### Lattice parameter a, formation energy, effective electron mass and density of crystals of space group P1 that contain oxygen

Each row of the table is one of 14 crystals of space group P1 that contain oxygen, and the columns give the lattice parameter a, formation energy, effective electron mass and density. All values come from calculations with PBEsol, run in Quantum ESPRESSO.

| crystal | a (Å) | formation energy (eV/atom) | electron mass (mₑ) | density (g/cm³) |
|---|---|---|---|---|
| GaInP2N4O2 | 5.193 | -0.778 | 0.5 | 4.5 |
| Na8TiSiO8 | 5.663 | -2.135 | 0.5 | 2.7 |
| Li3AlGa2S3O3 | 5.350 | -1.589 | 0.8 | 3.6 |
| SiGe2SnO8 | 5.168 | -1.853 | 0.6 | 3.4 |
| BPS3O | 4.935 | -0.748 | 0.6 | 2.5 |
| MgZnCdO3 | 5.806 | -1.692 | 0.2 | 5.3 |
| MgZn3Cd2O6 | 5.795 | -1.490 | 0.1 | 5.7 |
| Sc2TaNbO8 | 4.996 | -3.219 | 1.4 | 6.4 |
| SiGeC2O8 | 4.452 | -1.599 | 0.9 | 2.8 |
| CsAlSiO4 | 5.413 | -2.804 | 0.4 | 3.7 |
| ZrHfW2N4O4 | 5.016 | -1.845 | 0.9 | 9.7 |
| TiSi2GeN4O2 | 5.058 | -1.491 | 1.9 | 3.3 |
| ScAl4GaIn2O12 | 6.227 | -2.606 | 0.3 | 4.8 |
| SiGeSO3 | 4.900 | -1.788 | 0.5 | 2.9 |

Of all crystals in the table, TiSi2GeN4O2 has the largest effective electron mass (1.9 mₑ) and MgZn3Cd2O6 the smallest (0.1 mₑ). There is a tendency, with some exceptions, for the effective electron mass to be smaller in crystals where the lattice parameter a is larger. Li3AlGa2S3O3 and SiGeSO3 go against this tendency. The lattice parameter a of Li3AlGa2S3O3 (5.350 Å) is larger than that of SiGeSO3 (4.900 Å), yet its effective electron mass (0.8 mₑ) is larger than the effective electron mass of SiGeSO3 (0.5 mₑ).